Results for films with (10-10) faces: surface energy and work function

Here you'll find 8 films with (10-10) faces. For each, the surface energy and work function were calculated with r2SCAN in the unnamed plane-wave code.

```json
[
  {"crystal": "LiAg3(10-10)", "crystal structure": "P6_3/mmc", "film": "9.8 Å", "surface energy (J/m²)": 0.9, "work function (eV)": 4.1},
  {"crystal": "Ni2Cu7(10-10)", "crystal structure": "P-31m", "film": "3.7 Å", "surface energy (J/m²)": 2.0, "work function (eV)": 4.4},
  {"crystal": "Al5W(10-10)", "crystal structure": "P6_322", "film": "4.3 Å", "surface energy (J/m²)": 2.1, "work function (eV)": 4.6},
  {"crystal": "TiPdGe(10-10)", "crystal structure": "P-62m", "film": "13.2 Å", "surface energy (J/m²)": 1.7, "work function (eV)": 4.4},
  {"crystal": "WB3(10-10)", "crystal structure": "R-3m", "film": "4.5 Å", "surface energy (J/m²)": 3.6, "work function (eV)": 5.4},
  {"crystal": "Os(10-10)", "crystal structure": "hcp", "film": "11.9 Å", "surface energy (J/m²)": 3.7, "work function (eV)": 5.1},
  {"crystal": "MgSc2N(10-10)", "crystal structure": "P6_3/mmc", "film": "11.1 Å", "surface energy (J/m²)": 1.5, "work function (eV)": 3.1},
  {"crystal": "ZrTi2N3(10-10)", "crystal structure": "P-3m1", "film": "5.3 Å", "surface energy (J/m²)": 2.8, "work function (eV)": 4.1}
]
```

Crystals with a higher surface energy tend to have a larger work function as well. Compare ZrTi2N3(10-10) with Ni2Cu7(10-10). Although the surface energy of ZrTi2N3(10-10) is higher (2.8 J/m² against 2.0 J/m²), its work function is smaller, at 4.1 eV against 4.4 eV. The highest surface energy in the table belongs to Os(10-10), at 3.7 J/m², and the lowest surface energy belongs to LiAg3(10-10), at 0.9 J/m².